For this exercise we calculated the lattice parameter a and elastic constant C11 of 7 crystals with the bcc structure with r2SCAN, using the unnamed code, and collected the results in the table.

```json
[
  {"crystal": "Ti", "a (Å)": 3.2526, "C11 (GPa)": 137.6},
  {"crystal": "Li", "a (Å)": 3.4785, "C11 (GPa)": 14.1},
  {"crystal": "Cr", "a (Å)": 2.8293, "C11 (GPa)": 542.8},
  {"crystal": "V", "a (Å)": 2.9832, "C11 (GPa)": 276.2},
  {"crystal": "Ag", "a (Å)": 3.2654, "C11 (GPa)": 94.9},
  {"crystal": "Nb", "a (Å)": 3.3020, "C11 (GPa)": 257.8},
  {"crystal": "Cu", "a (Å)": 2.8417, "C11 (GPa)": 157.1}
]
```

No crystal in the table exceeds Cr in elastic constant C11 (542.8 GPa), and none falls below Li (14.1 GPa). Compare the elastic constant C11 with the lattice parameter a: where the first is higher, the second is usually smaller. A counterexample is found in Nb and Ti: 257.8 GPa against 137.6 GPa in elastic constant C11, so Nb has the higher elastic constant C11, but 3.3020 Å against 3.2526 Å in lattice parameter a, so its lattice parameter a is larger.